Defect formation energy and gap between filled and empty levels of sulfur vacancies

The table below holds 10 sulfur vacancies. Its columns give the defect formation energy and gap between filled and empty levels. The values come from calculations with PBE in VASP.

| crystal | crystal structure | defect | defect formation energy (eV) | gap between filled and empty levels (eV) |
|---|---|---|---|---|
| SnS2 | I-42d | S vacancy, cell of 29 atoms | 0.5 | 1.66 |
| LiAuS | Fddd | S vacancy, cell of 23 atoms | 2.0 | 1.73 |
| Ga2TeS2 | I4_1md | S vacancy, cell of 29 atoms | 2.1 | 1.43 |
| ZnGa4HgS8 | C2 | S vacancy (site 2 of 4), cell of 27 atoms | 2.5 | 1.58 |
| Cd2HgSeS2 | P3m1 | S vacancy (next to 4 Cd), cell of 23 atoms | 2.6 | 0.54 |
| ZnCdSeS | Pmm2 | S vacancy, cell of 31 atoms | 2.6 | 1.41 |
| WSeS | – | S vacancy, sheet, cell of 35 atoms | 3.0 | 1.23 |
| Zn5CdS6 | P3m1 | S vacancy (site 4 of 6), cell of 35 atoms | 3.5 | 1.46 |
| HfTeS | – | S vacancy, sheet, cell of 35 atoms | 3.9 | 0.00 |
| La4MgS6O | P6_3mc | S vacancy (3-fold site), cell of 23 atoms | 4.0 | 0.37 |

The gap between filled and empty levels and the defect formation energy tend to move in opposite directions. A larger gap between filled and empty levels mostly comes with a lower defect formation energy. One exception is the S vacancy in Zn5CdS6 against the S vacancy in Cd2HgSeS2. The S vacancy in Zn5CdS6 has the larger gap between filled and empty levels (1.46 eV against 0.54 eV). Yet its defect formation energy is higher: 3.5 eV against 2.6 eV. The gap between filled and empty levels is largest for the S vacancy in LiAuS (1.73 eV). It is smallest for the S vacancy in HfTeS (0.00 eV). We treat only neutral defects. The energies assume atoms come from or go to the pure elements.